The 15 films that contain nitrogen considered here were each calculated with LAK, using VASP, and their electron affinity, minimum direct gap and ionisation energy are collected in the table. Prior to these calculations, all structures were relaxed with r2SCAN.

| crystal | crystal structure | film | electron affinity (eV) | minimum direct gap (eV) | ionisation energy (eV) |
|---|---|---|---|---|---|
| P3N5(100) | Imm2 | 3.9 Å | 5.0 | 0.292 | 5.1 |
| NbN(110) | I4_1md | 5.1 Å | 2.8 | 0.327 | 3.0 |
| YN(001) | rock salt | 9.7 Å | 2.5 | 0.863 | 3.4 |
| Sc4AlN5(010) | Immm | 8.9 Å | 2.9 | 0.992 | 3.9 |
| Li4HN(001) | I4_1/a | 7.4 Å | 1.5 | 1.131 | 2.5 |
| Sc2AlN3(001) | C2/m | 17.7 Å | 2.6 | 1.484 | 3.8 |
| ScGaN2(11-20) | P3m1 | 5.0 Å | 2.8 | 1.891 | 4.6 |
| Al3AsPN(11-20) | P3m1 | 7.3 Å | 3.6 | 1.906 | 5.5 |
| B3P2N(100) | Imm2 | 9.0 Å | 4.4 | 1.923 | 6.0 |
| Al2GaInN4(010) | Cm | 8.1 Å | 3.7 | 1.957 | 5.7 |
| NaNO2(010) | Imm2 | 8.1 Å | 4.4 | 2.270 | 6.6 |
| Al2PN(11-20) | P3m1 | 3.5 Å | 2.8 | 3.278 | 6.0 |
| AlN(110) | zinc blende | 9.3 Å | 2.7 | 3.503 | 5.9 |
| Hf2N2O(001) | C2/c | 7.2 Å | 3.7 | 3.782 | 7.4 |
| Li2CN2(100) | I4/mmm | 7.3 Å | 1.3 | 3.830 | 5.1 |

Of all entries, Li2CN2(100) has the largest minimum direct gap and P3N5(100) the smallest minimum direct gap, at 3.830 eV and 0.292 eV respectively. Crystals with a higher ionisation energy tend to have a larger minimum direct gap as well, although the trend is not without exceptions. An exception is B3P2N(100). Its ionisation energy (6.0 eV) is higher than that of Li2CN2(100) (5.1 eV), yet its minimum direct gap, 1.923 eV, is smaller than the 3.830 eV of Li2CN2(100). A comparison of B3P2N(100) and AlN(110) shows that a nearly equal ionisation energy (6.0 eV, 5.9 eV) can go with a clearly different minimum direct gap (1.923 eV, 3.503 eV).